### Minimum direct gap and mean nearest-neighbour distance for crystals that contain mercury

Set: 9 crystals that contain mercury. Quantities: minimum direct gap and mean nearest-neighbour distance. Source: PBE calculations in VASP. The column of mean atomic mass needs no calculation. The formula fixes it.

| crystal | mean atomic mass (u) | minimum direct gap (eV) | mean nearest-neighbour distance (Å) |
|---|---|---|---|
| K2Hg3Ge2S8 (C2) | 72.1 | 2.1 | 2.4138 |
| La2HgSnO6 (R-3) | 69.3 | 1.6 | 2.1800 |
| Mg3HgSe2S2 (Pmm2) | 61.9 | 1.3 | 2.5234 |
| MgCd2HgS4 (Amm2) | 72.2 | 0.8 | 2.5238 |
| In2HgSe4 (I-4) | 106.6 | 0.6 | 2.6527 |
| Zn3HgSe2S2 (Pmm2) | 77.3 | 0.6 | 2.4288 |
| MgHg3Ge2Se8 (C2) | 100.2 | 0.5 | 2.4921 |
| Hg3PbTe2Se2 (Pm) | 152.8 | 0.3 | 2.7800 |
| MgCdHg2Te4 (Pmm2) | 131.0 | 0.2 | 2.8467 |

Top of the range in minimum direct gap: K2Hg3Ge2S8, 2.1 eV. Bottom: MgCdHg2Te4, 0.2 eV. In most cases, where the minimum direct gap is larger, the mean atomic mass is lower. Compare K2Hg3Ge2S8 and Mg3HgSe2S2. K2Hg3Ge2S8 has the larger minimum direct gap, 2.1 eV against 1.3 eV. Its mean atomic mass, 72.1 u, is still higher than the 61.9 u of Mg3HgSe2S2.